We compute the density of states near the Fermi level, density and Fermi velocity of 8 crystals of space group P-6m2 with r2SCAN, using GPAW 26.7.0, and collect the results in the table.

```
crystal  DOS within 0.2 eV of the Fermi level (states/eV per atom)  density (g/cm³)  mean Fermi velocity (×10⁵ m/s)
WMoN2                                                         0.52           12.603                            6.28
HfTaC2                                                        0.26           11.525                            6.56
Cu2AuSn                                                       0.41           10.402                           10.03
Ag2BiSb                                                       0.42            9.181                            8.21
MnFe3                                                         1.16            9.153                            3.23
TaNbP2                                                        0.16            8.752                            4.17
Cd2AsI                                                        0.18            6.482                            4.65
ZrTi2                                                         1.04            5.479                            2.40
```

Of all entries, WMoN2 has the highest density, at 12.603 g/cm³, and ZrTi2 has the lowest, at 5.479 g/cm³. Crystals with a higher density mostly have a higher Fermi velocity as well. An exception is WMoN2, whose density of 12.603 g/cm³ is higher than that of Cu2AuSn (10.402 g/cm³), while its Fermi velocity, 6.28 ×10⁵ m/s, is lower than that of Cu2AuSn, 10.03 ×10⁵ m/s. The density barely separates Ag2BiSb (9.181 g/cm³) from MnFe3 (9.153 g/cm³), yet their Fermi velocity differs clearly, at 8.21 ×10⁵ m/s and 3.23 ×10⁵ m/s.